**Calculated density of states near the Fermi level, surface energy and work function of films that contain gold**

We report calculated density of states near the Fermi level, surface energy and work function for 18 films that contain gold. Calculations used PBEsol in VASP 6.6.1.

| crystal | crystal structure | film | DOS within 0.2 eV of the Fermi level (states/eV per atom) | surface energy (J/m²) | work function (eV) |
|---|---|---|---|---|---|
| Ni3Au2(10-11) | R-3m | 7.0 Å | 1.40 | 1.5 | 5.14 |
| InCoAuBi(010) | Pmn2_1 | 7.1 Å | 0.86 | 1.0 | 4.24 |
| NiAuSn(001) | I4/mmm | 12.5 Å | 0.68 | 0.8 | 4.51 |
| MnZn2Au(110) | P4/mmm | 5.9 Å | 0.64 | 1.4 | 4.59 |
| LaAu2(10-11) | P6/mmm | 5.4 Å | 0.64 | 0.9 | 3.40 |
| Al2Au(111) | antifluorite | 6.9 Å | 0.61 | 1.2 | 4.46 |
| LaAl3Au(100) | I4mm | 6.5 Å | 0.61 | 1.4 | 3.97 |
| CuAu5Sn6(10-10) | P-3m1 | 3.7 Å | 0.60 | 0.6 | 4.40 |
| MnAu2(001) | I4/mmm | 8.6 Å | 0.58 | 1.6 | 4.92 |
| Li2Mg4CoAu(11-20) | R-3m | 4.5 Å | 0.56 | 0.9 | 3.60 |
| Mn2NiAuSb2(11-20) | R3m | 6.4 Å | 0.52 | 1.1 | 4.53 |
| CuAuSn8(100) | C222 | 9.7 Å | 0.49 | 0.7 | 4.34 |
| Cu2AuSn(001) | Cmcm | 4.4 Å | 0.48 | 1.0 | 4.56 |
| AuSn4(001) | Ccce | 9.8 Å | 0.46 | 0.6 | 4.38 |
| Cu3AuSn4(10-10) | P-3m1 | 10.8 Å | 0.46 | 0.9 | 4.39 |
| Cu3Au2(001) | C2/m | 5.6 Å | 0.37 | 1.4 | 4.73 |
| AuGe2SbTe5(11-20) | P3m1 | 6.4 Å | 0.37 | 0.4 | 4.47 |
| Al2CuAu(100) | P2_1/m | 18.6 Å | 0.25 | 1.3 | 4.53 |

Among the listed crystals, density of states near the Fermi level is highest for Ni3Au2(10-11) (1.40 states/eV per atom) and lowest for Al2CuAu(100) (0.25 states/eV per atom). No correlation between surface energy and density of states near the Fermi level can be identified from these values.